The following table brings together 8 films that contain gallium, with band gap and ionisation energy for each, as calculated with AM05 in the program SIESTA. The crystal structures used here had previously been brought to equilibrium with PBEsol.

\begin{tabular}{lrrrr}
\hline
crystal & crystal structure & film & band gap (eV) & ionisation energy (eV) \\
\hline
GaCuTeS(11-20) & R3m & 6.0 Å & 0.32 & 4.80 \\
AlGaIn3P5(010) & Cm & 6.0 Å & 0.56 & 5.22 \\
GaInSb2(11-20) & P3m1 & 8.9 Å & 1.04 & 4.62 \\
AlGa2In2As5(11-20) & R3m & 8.3 Å & 1.15 & 4.92 \\
Al2GaIn2As5(11-20) & R3m & 8.3 Å & 1.16 & 4.99 \\
Ga3AlN4(11-20) & P3m1 & 4.7 Å & 1.54 & 5.41 \\
GaInS3(010) & Cc & 6.7 Å & 1.69 & 6.20 \\
Ga2O3(0001) & R-3c & 6.7 Å & 3.21 & 7.16 \\
\hline
\end{tabular}

The band gap spans a range from 0.32 eV for GaCuTeS(11-20) up to 3.21 eV for Ga2O3(0001). In most cases, the crystals with the larger band gap are also the ones with the higher ionisation energy. Not every crystal follows suit. Although AlGa2In2As5(11-20) exceeds AlGaIn3P5(010) in band gap, with 1.15 eV against 0.56 eV, its ionisation energy of 4.92 eV is lower than that of AlGaIn3P5(010), which is 5.22 eV.